## Computed band gaps of selected crystals that contain tellurium

The band gaps of 6 crystals that contain tellurium were computed with VASP 6.6.1, using MN15-L, and are shown in the following table. The calculations used structures that had first been relaxed with r2SCAN. Unlike the other columns, the mean atomic mass is taken from the formula, not from the calculations.

| crystal | structure | band gap (eV) | mean atomic mass (u) |
|---|---|---|---|
| HgTe | wurtzite | 0.0 | 164.1 |
| HgCdTe2 | P3m1 | 0.2 | 142.1 |
| HgZnTe2 | P3m1 | 0.4 | 130.3 |
| MgHgTe2 | P3m1 | 0.6 | 120.0 |
| CdTe | wurtzite | 1.1 | 120.0 |
| La4TeSO4 | Cmmm | 2.7 | 77.9 |

Crystals with a higher mean atomic mass mostly have a smaller band gap. Of the crystals in the table, La4TeSO4 has the largest band gap (2.7 eV) and HgTe the smallest (0.0 eV).